Films that contain indium: surface energy and mean nearest-neighbour distance

The table lists the surface energy and mean nearest-neighbour distance of 16 films that contain indium, all calculated with SevenNet-l3i5 in SevenNet.

```
crystal          crystal structure    film  surface energy (J/m²)  mean nearest-neighbour distance (Å)
MgAlInO4(11-20)                R3m   6.6 Å                   1.11                                1.921
ZnAlInO4(11-20)                R3m   8.2 Å                   1.03                                1.925
In2Ge2O7(110)                 C2/m  15.9 Å                   0.76                                1.841
YScInN3(110)                  I4mm   9.4 Å                   0.73                                2.257
In2PN(110)                  Pmc2_1   6.6 Å                   0.57                                2.200
In2Ni3Bi2(001)                C2/m   5.2 Å                   0.54                                2.569
Ga5InAs6(10-10)               P31m  18.2 Å                   0.47                                2.483
InTlP2(11-20)                  R3m  10.7 Å                   0.44                                2.578
GaIn2As3(11-20)               P3m1   8.4 Å                   0.42                                2.567
GaInAs2(11-20)                P3m1  10.5 Å                   0.41                                2.522
AlIn2SbAs2(100)               Imm2   4.4 Å                   0.38                                2.609
InAs(11-20)               wurtzite   4.4 Å                   0.37                                2.648
Ga4InSb5(11-20)                R3m   6.7 Å                   0.33                                2.666
InAlSb2(11-20)                P3m1   4.5 Å                   0.33                                2.700
InBi(100)                   P4/nmm  12.4 Å                   0.31                                3.144
GaInSbN(11-20)                 R3m   3.9 Å                   0.22                                2.096
```

The highest surface energy belongs to MgAlInO4(11-20) (1.11 J/m²) and the lowest to GaInSbN(11-20) (0.22 J/m²). Crystals with a larger mean nearest-neighbour distance tend to have a lower surface energy. InTlP2(11-20) and GaInSbN(11-20) provide a counterexample. The mean nearest-neighbour distance of InTlP2(11-20) is larger (2.578 Å against 2.096 Å), but the surface energy of InTlP2(11-20) is higher (0.44 J/m² against 0.22 J/m²). Averaged over the 3 crystals that contain oxygen, the surface energy comes to 0.97 J/m². For the remaining crystals the mean is 0.42 J/m².